### Calculated maximum zone-centre phonon frequency without LO shift and density for crystals that contain aluminium

Below are the calculated maximum zone-centre phonon frequency without LO shift and density of 17 crystals that contain aluminium. The calculations used PET-OMAD-S as implemented in UPET. The mean atomic mass depends only on the formula of a crystal and is therefore not part of the calculated results.

```
crystal      structure  max. phonon at Γ, no LO shift (cm⁻¹)  density (g/cm³)  mean atomic mass (u)
AlH3              R-3c                                1934.3              1.5                     8
YScAlN3           I4mm                                 750.8              4.8                    34
Sc2Al3Ga2N7         Cm                                 717.5              5.1                    29
AlSbAsN           P3m1                                 657.4              4.8                    59
Al3PN2           I-4m2                                 634.9              2.9                    23
AlBSb2            P3m1                                 527.8              5.1                    70
Al2InP2N         I-4m2                                 482.7              3.8                    41
Al3As2P          I-4m2                                 419.2              3.3                    44
AlGa3SbP3          R3m                                 397.7              4.2                    56
Al4RuMo           Cmmm                                 368.7              5.9                    51
NbAl6W          P4/mmm                                 366.1              6.0                    55
Al2CuPt          P-6m2                                 343.5              9.2                    78
Al3Cu2           P-3m1                                 342.6              4.8                    42
Al3GaSb2As2       Fmm2                                 340.6              4.4                    68
Al6CuAg         P4/mmm                                 318.7              4.5                    42
AlCoAg2         P4/mmm                                 279.2              8.8                    75
TiAlAu2        Heusler                                 226.8             12.0                   117
```

There is a general tendency for a higher mean atomic mass to go with a lower maximum zone-centre phonon frequency without LO shift. The tendency does not hold for AlBSb2 and Al6CuAg. Although the mean atomic mass of AlBSb2 is higher (70 u compared with 42 u), its maximum zone-centre phonon frequency without LO shift of 527.8 cm⁻¹ is higher than the 318.7 cm⁻¹ of Al6CuAg. The highest maximum zone-centre phonon frequency without LO shift in the table belongs to AlH3 (1934.3 cm⁻¹), the lowest to TiAlAu2 (226.8 cm⁻¹).